The values below are formation energy and effective electron mass of 7 crystals of space group R3c, computed with r2SCAN as implemented in the unnamed plane-wave code.

```
crystal,formation energy (eV/atom),electron mass (mₑ)
InBiC3N6,0.064,1.374
GaInC3N6,-0.081,0.893
LiTaSe3,-0.922,0.454
CdSnO3,-1.629,0.189
GaInO3,-1.926,0.213
ScInO3,-2.813,0.404
YInO3,-2.822,0.385
```

Of all entries, InBiC3N6 has the largest effective electron mass, 1.374 mₑ, and CdSnO3 the smallest, 0.189 mₑ. Most crystals with a larger effective electron mass also show a higher formation energy, although the pattern is not strict. ScInO3 has a larger effective electron mass than CdSnO3 (0.404 mₑ against 0.189 mₑ), yet its formation energy is lower: -2.813 eV/atom against -1.629 eV/atom.